# Band gaps, crystals of space group Cmcm

Table lists 8 crystals of space group Cmcm with band gaps, calculated with r2SCAN in VASP. Input structures: relaxed with PBEsol. Note on mean atomic mass: derived from the formula only.

| crystal | mean atomic mass (u) | band gap (eV) |
|---|---|---|
| Sc2SnO5 | 36 | 4.15 |
| InBr | 97 | 0.93 |
| Sb2O5 | 46 | 0.90 |
| SnS | 75 | 0.16 |
| Cs2PbTe3 | 143 | 0.00 |
| LaMg2Ni | 62 | 0.00 |
| Cr2WB3 | 53 | 0.00 |
| CrCoO4 | 29 | 0.00 |

3 crystals contain oxygen. Their mean band gap is 1.68 eV, against 0.22 eV for the rest. Mean atomic mass versus band gap: no discernible pattern.